This table presents the distance to the site's neighbours and density of states near the Fermi level of 6 gallium-doped crystals that contain tin. The values were computed with GFN1-xTB using tblite 0.8.0.

| crystal | crystal structure | defect | mean distance to neighbours (Å) | DOS within 0.4 eV of the Fermi level (states/eV per atom) |
|---|---|---|---|---|
| Si3Ge4Sn | P3m1 | Ga-doped, cell of 32 atoms | 2.498 | 0.1 |
| SiGe6Sn | P3m1 | Ga-doped, cell of 32 atoms | 2.538 | 0.1 |
| Ge9Sn | R3m | Ga-doped, cell of 30 atoms | 2.560 | 0.1 |
| Si3Ge6Sn | R3m | Ga-doped, cell of 30 atoms | 2.559 | 0.1 |
| Ge7Sn | Pmm2 | Ga-doped, cell of 32 atoms | 2.540 | 0.1 |
| Si5GeSnC5 | P3m1 | Ga-doped, cell of 36 atoms | 2.160 | 0.0 |

The extremes of the distance to the site's neighbours in this set are Ga-doped Ge9Sn, at 2.560 Å, and Ga-doped Si5GeSnC5, at 2.160 Å, the former being the largest and the latter the smallest. As a rule, those crystals whose density of states near the Fermi level is higher also have a distance to the site's neighbours that is larger.